# Crystals of two elements: maximum zone-centre phonon frequency without LO shift, density and formation energy

This brief covers 11 crystals of two elements. For each, it gives maximum zone-centre phonon frequency without LO shift, density and formation energy. The values come from PET-OMat-S calculations run in UPET 0.3.1.

```
crystal,"max. phonon at Γ, no LO shift (cm⁻¹)",density (g/cm³),formation energy (eV/atom)
Fe7Co (Cmmm),305,8.2,-0.005
TiN (rock salt),487,5.3,-1.783
InP (zinc blende),284,4.6,-0.232
Ta2Ag (CdI2 type),146,14.3,0.382
FeAu7 (Im-3m),151,17.0,0.108
CoGe (P2_13),281,8.7,-0.211
TaNi (P4/nmm),233,13.7,-0.242
TaW (Cmmm),186,17.7,-0.060
ZrAl2 (cubic Laves),473,4.5,-0.534
Ge3C (Cm),846,5.5,0.449
AgW3 (Fm-3m),178,16.7,0.665
```

Sorting by density roughly reverses the order by maximum zone-centre phonon frequency without LO shift. The crystals with a higher density mostly show a lower maximum zone-centre phonon frequency without LO shift. Not every pair fits. For TaW, the density is 17.7 g/cm³, higher than the 14.3 g/cm³ of Ta2Ag. Its maximum zone-centre phonon frequency without LO shift of 186 cm⁻¹ is higher than the 146 cm⁻¹ of Ta2Ag. Mean maximum zone-centre phonon frequency without LO shift: 188 cm⁻¹ for the 3 crystals that contain tantalum, 376 cm⁻¹ for all others. For maximum zone-centre phonon frequency without LO shift, Ge3C leads with 846 cm⁻¹. Ta2Ag comes last with 146 cm⁻¹.